For 16 point defects in crystals that contain zirconium, the distance to the site's neighbours and change in volume per atom were calculated with PET-OMat-S, using UPET. The values are given in the table below.

| crystal | crystal structure | defect | mean distance to neighbours (Å) | change in volume (%) |
|---|---|---|---|---|
| ZrHfTi2O8 | Pm | N-doped, cell of 24 atoms | 1.93 | 0.40 |
| Zr3TiO8 | P-43m | Hf-doped, cell of 48 atoms | 2.00 | 0.62 |
| ZrTi4N5 | C2/m | Mo-doped, cell of 30 atoms | 2.20 | 0.23 |
| Zr2TiN3 | P-3m1 | W-doped, cell of 24 atoms | 2.21 | 0.11 |
| ZrTa5C6 | P-3m1 | 16.7% B | 2.28 | 1.36 |
| ZrCo2Si2 | I4/mmm | Ru-doped, cell of 25 atoms | 2.31 | 1.69 |
| Zr4VC5 | R-3m | 20% B | 2.45 | 2.50 |
| Zr2HfN3 | P-3m1 | F-doped, cell of 24 atoms | 2.45 | 1.48 |
| Zr4Co7Si6 | Im-3m | Pt-doped, cell of 34 atoms | 2.60 | 1.14 |
| ZrZn2 | cubic Laves | Ag-doped, cell of 24 atoms | 2.66 | 1.08 |
| ZrTi2NbSi4 | Pm | 12.5% Ge | 2.67 | 1.04 |
| ZrSe2 | P2_1/c | 12.5% Ta | 2.68 | -0.21 |
| ZrTiPt2Si4 | Pm | 25% Au | 2.72 | 1.77 |
| ZrSi2 | Cmcm | Hf-doped, cell of 30 atoms | 2.81 | -0.26 |
| ZrAl3 | I4/mmm | 4.17% Hg | 2.96 | 1.10 |
| Zr | hcp | 4.17% Hf | 3.20 | -0.19 |

The largest distance to the site's neighbours in the table is found for Zr with 4.17% Hf (3.20 Å), the smallest for N-doped ZrHfTi2O8 (1.93 Å). No consistent connection is found between the distance to the site's neighbours and the change in volume per atom of the crystals listed.